For this part of the report, 16 crystals that contain oxygen were calculated with SevenNet-l3i5 in SevenNet 0.13.0, and their minimum optical phonon frequency and volume per atom are given in the table.

```
crystal     structure  min. optical phonon at Γ (cm⁻¹)  volume per atom (Å³)
ZnSn3O4         Pm-3m                           -350.8                 15.20
BaTi2SnO6      P4/mmm                           -230.5                 12.78
Si3CO8           P3m1                           -208.8                 15.32
SrCaHfPbO6      F-43m                           -203.9                 14.69
TiAlBi2O6       Fm-3m                           -182.1                 11.62
LaSc2BiO6       I-42m                           -179.8                 13.41
AlNO4          P6_3mc                           -166.5                 15.33
La2ZrNiO6      P4/mmm                           -163.7                 13.41
Ca3ZnO4          Pmm2                           -160.6                 15.47
Ce2TiAlO6      P4/mmm                           -130.7                 11.50
ZrTiSn2O6        P4mm                            -91.2                 14.43
SiGe2PbO8          P3                            -90.6                 19.60
Sc3AlO6            Pm                            -72.6                 11.83
RuPbSO3          Amm2                            -31.4                 15.43
Rb2TaNbO6        Pmm2                            -27.2                 14.10
Ba2ZrRuO6      P4/mmm                             80.2                 14.37
```

Sorting the crystals by volume per atom did not bring them into any recognisable order of minimum optical phonon frequency. ZnSn3O4 (15.20 Å³) and Ca3ZnO4 (15.47 Å³) were nearly matched in volume per atom, but not in minimum optical phonon frequency, where ZnSn3O4 had -350.8 cm⁻¹ and Ca3ZnO4 had -160.6 cm⁻¹. SiGe2PbO8 came out with the largest volume per atom, 19.60 Å³, and Ce2TiAlO6 with the smallest volume per atom, 11.50 Å³. Some frequencies in the phonon table were listed as negative. These were imaginary frequencies, and they showed that the structure was not stable in the form we calculated.